I used CP2K 2026.2 with optB88-vdW to calculate the maximum zone-centre phonon frequency without LO shift, mean nearest-neighbour distance and density of 7 crystals of space group P4/mmm. The table collects the results. Unlike the other columns, the mean atomic mass comes from the formula, not from the calculations.

<table>
<tr><th>crystal</th><th>mean atomic mass (u)</th><th>max. phonon at Γ, no LO shift (cm⁻¹)</th><th>mean nearest-neighbour distance (Å)</th><th>density (g/cm³)</th></tr>
<tr><td>ZnPt</td><td>130</td><td>192</td><td>2.705</td><td>14.611</td></tr>
<tr><td>TiAlPt2</td><td>116</td><td>320</td><td>2.687</td><td>12.796</td></tr>
<tr><td>CsRbIBr</td><td>106</td><td>94</td><td>3.638</td><td>3.521</td></tr>
<tr><td>Al2NiPt</td><td>77</td><td>370</td><td>2.563</td><td>9.509</td></tr>
<tr><td>AlGaCo2</td><td>54</td><td>342</td><td>2.480</td><td>7.550</td></tr>
<tr><td>ZrNbN2</td><td>53</td><td>489</td><td>2.255</td><td>7.678</td></tr>
<tr><td>LiCuCl2</td><td>35</td><td>222</td><td>2.565</td><td>3.459</td></tr>
</table>

Of the crystals listed, ZrNbN2 has the highest maximum zone-centre phonon frequency without LO shift (489 cm⁻¹) and CsRbIBr the lowest maximum zone-centre phonon frequency without LO shift (94 cm⁻¹). In most pairs of crystals, the one with the higher maximum zone-centre phonon frequency without LO shift has the smaller mean nearest-neighbour distance. The tendency does not hold for TiAlPt2 and LiCuCl2. The maximum zone-centre phonon frequency without LO shift of TiAlPt2 is higher (320 cm⁻¹ against 222 cm⁻¹), but its mean nearest-neighbour distance (2.687 Å) is larger than that of LiCuCl2 (2.565 Å).